Work function, net spin moment per atom and density of states near the Fermi level for films that contain phosphorus

Listed: work function, net spin moment per atom and density of states near the Fermi level of 6 films that contain phosphorus. All values were calculated with LDA in SIESTA 5.4.2. The crystal structures had been relaxed beforehand with PBE.

| crystal | crystal structure | film | work function (eV) | net moment per atom (μB) | DOS within 0.2 eV of the Fermi level (states/eV per atom) |
|---|---|---|---|---|---|
| Mn3P2Te(100) | – | 8 Å, Te at the surface | 4.633 | 1.1 | 0.8 |
| Mn3AsP2(100) | – | 8 Å, As at the surface | 4.927 | 1.1 | 0.9 |
| MnP(100) | – | 8 Å, P at the surface | 4.941 | 0.9 | 0.9 |
| Mn3BP2(100) | – | 8 Å, B at the surface | 4.896 | 0.8 | 0.8 |
| MnPBr(100) | Pca2_1 | 11.7 Å | 6.168 | 0.8 | 0.5 |
| NaMnP(100) | P4/nmm | 5.6 Å | 3.073 | 0.8 | 0.6 |

The density of states near the Fermi level and the net spin moment per atom tend to increase together. An exception is MnP(100): its density of states near the Fermi level is higher than that of Mn3P2Te(100) (0.9 states/eV per atom against 0.8 states/eV per atom), yet its net spin moment per atom is smaller (0.9 μB against 1.1 μB).